# Crystals of space group Pmc2_1: minimum optical phonon frequency, Poisson's ratio and electronic permittivity

The numbers below are calculated, not measured: minimum optical phonon frequency, Poisson's ratio and electronic permittivity for 6 crystals of space group Pmc2_1, obtained with PBEsol in VASP.

| crystal | min. optical phonon at Γ (cm⁻¹) | Poisson's ratio | electronic relative permittivity |
|---|---|---|---|
| ZnBeS2 | 76.3 | 0.275 | 5.739 |
| SrCaH4 | 95.5 | 0.229 | 4.532 |
| MgZnSe2 | 50.0 | 0.344 | 5.846 |
| ScInN2 | 82.3 | 0.358 | 6.687 |
| MgZnO2 | 97.9 | 0.355 | 3.720 |
| ZnBeTe2 | 46.8 | 0.266 | 8.147 |

There is a general tendency for the electronic permittivity to be lower when the minimum optical phonon frequency is higher, but it is a tendency, not a strict rule. For ScInN2 and ZnBeS2, the minimum optical phonon frequency is 82.3 cm⁻¹ and 76.3 cm⁻¹, and the electronic permittivity is 6.687 and 5.739. Here the crystal with the higher minimum optical phonon frequency has the higher electronic permittivity, against the tendency. The electronic permittivity ranges from 3.720 for MgZnO2 up to 8.147 for ZnBeTe2.